## Crystals of three elements: minimum direct gap and formation energy

For 15 crystals of three elements, the minimum direct gap and formation energy were calculated with PBE, using SIESTA 5.4.2, and the results are collected in the following table. The mean atomic mass given in the table is not a result of the calculations but follows directly from the formula.

<table>
<tr><th>crystal</th><th>structure</th><th>minimum direct gap (eV)</th><th>mean atomic mass (u)</th><th>formation energy (eV/atom)</th></tr>
<tr><td>TiSiC2</td><td>Pm</td><td>1.3</td><td>25.0</td><td>−0.1314</td></tr>
<tr><td>MgHfO3</td><td>Cmce</td><td>3.4</td><td>50.2</td><td>−3.1343</td></tr>
<tr><td>SrHfO3</td><td>P4/mbm</td><td>3.8</td><td>62.8</td><td>−3.5474</td></tr>
<tr><td>ScInN2</td><td>C2/m</td><td>1.4</td><td>46.9</td><td>−0.9516</td></tr>
<tr><td>Sc3GaN4</td><td>Pmmm</td><td>0.5</td><td>32.6</td><td>−1.6132</td></tr>
<tr><td>Si5SnC6</td><td>Pm</td><td>1.2</td><td>27.6</td><td>0.0135</td></tr>
<tr><td>Sn2CN4</td><td>Pm</td><td>0.2</td><td>43.6</td><td>0.6712</td></tr>
<tr><td>Pb4TeS3</td><td>C2/m</td><td>0.7</td><td>131.6</td><td>−0.5614</td></tr>
<tr><td>Ga4AsP3</td><td>P3m1</td><td>0.9</td><td>55.8</td><td>−0.3860</td></tr>
<tr><td>Mg3CdO4</td><td>Pm-3m</td><td>2.9</td><td>31.2</td><td>−2.2346</td></tr>
<tr><td>Cd2TeSe</td><td>Pmc2_1</td><td>0.5</td><td>107.8</td><td>−0.5028</td></tr>
<tr><td>K2GeBr6</td><td>P2_1/c</td><td>0.8</td><td>70.0</td><td>−1.4138</td></tr>
<tr><td>HfGeO4</td><td>Pc</td><td>3.3</td><td>52.5</td><td>−2.6159</td></tr>
<tr><td>LuScO3</td><td>R-3c</td><td>3.0</td><td>53.6</td><td>−3.4458</td></tr>
<tr><td>Ga2InN3</td><td>P3m1</td><td>0.4</td><td>49.4</td><td>−0.3319</td></tr>
</table>

The table shows a broad inverse tendency: where the formation energy is higher, the minimum direct gap is usually smaller. One departure concerns TiSiC2 and Sc3GaN4. With a formation energy of −0.1314 eV/atom, TiSiC2 exceeds Sc3GaN4 (−1.6132 eV/atom), while its minimum direct gap, at 1.3 eV, is larger than that of Sc3GaN4, at 0.5 eV.